In this experiment 9 films that contain aluminium were calculated with r2SCAN in the unnamed plane-wave code, and their work function, mean nearest-neighbour distance and surface energy are set out below.

```
crystal        crystal structure    film  work function (eV)  mean nearest-neighbour distance (Å)  surface energy (J/m²)
Ta2AlC(10-10)           P6_3/mmc  13.3 Å               4.232                               2.3110                    3.2
CrAl(101)                 P4/nmm  10.6 Å               3.845                               2.4220                    2.6
Al2NiRu(110)              P4/mmm   4.2 Å               4.834                               2.4578                    2.3
TaAl5Rh4(110)             P4/mmm   4.2 Å               4.577                               2.5275                    2.1
AlPd(110)                  P2_13  13.7 Å               4.609                               2.5334                    1.9
Al4CuRu(100)                I422   8.9 Å               4.386                               2.5061                    1.8
AlNiCu2(110)               F-43m   8.1 Å               4.842                               2.4345                    1.8
Sc3AlCu2(101)             P4/mmm  12.3 Å               3.581                               2.7213                    1.7
Th2Al(101)                I4/mcm  11.2 Å               3.134                               3.0618                    1.3
```

No crystal in the table exceeds Ta2AlC(10-10) in surface energy (3.2 J/m²), and none falls below Th2Al(101) (1.3 J/m²). The surface energy and the mean nearest-neighbour distance broadly run against each other: crystals whose surface energy is higher mostly have a smaller mean nearest-neighbour distance. An exception is TaAl5Rh4(110): its surface energy is higher than that of AlNiCu2(110) (2.1 J/m² against 1.8 J/m²), yet its mean nearest-neighbour distance is larger (2.5275 Å against 2.4345 Å).